**Films with (001) faces and their calculated electron affinity, minimum direct gap and ionisation energy**

The following table holds 6 films with (001) faces. For each of them the electron affinity, minimum direct gap and ionisation energy were calculated with r2SCAN, and the program used was VASP.

```
crystal         crystal structure             film  electron affinity (eV)  minimum direct gap (eV)  ionisation energy (eV)
InAs(001)                    Pa-3           11.3 Å                   4.396                      0.6                   5.006
PbS(001)                rock salt           11.8 Å                   2.885                      1.8                   4.644
YbTe(001)               rock salt            9.3 Å                   2.783                      2.1                   4.842
Si(001)                   diamond  5.4 Å, H-capped                   3.291                      2.3                   5.557
Na4ZnCdS4(001)               I222           10.9 Å                   2.305                      2.8                   5.081
NaI(001)                rock salt           12.8 Å                   1.702                      4.6                   6.263
```

In most of the table, the minimum direct gap falls as the electron affinity rises, so that a larger electron affinity tends to come with a smaller minimum direct gap. Si(001) and PbS(001) go against the tendency. Although the electron affinity of Si(001) is larger (3.291 eV versus 2.885 eV), its minimum direct gap is larger than that of PbS(001) (2.3 eV versus 1.8 eV). Of all the crystals in the table, InAs(001) has the largest electron affinity, 4.396 eV, and NaI(001) the smallest, 1.702 eV.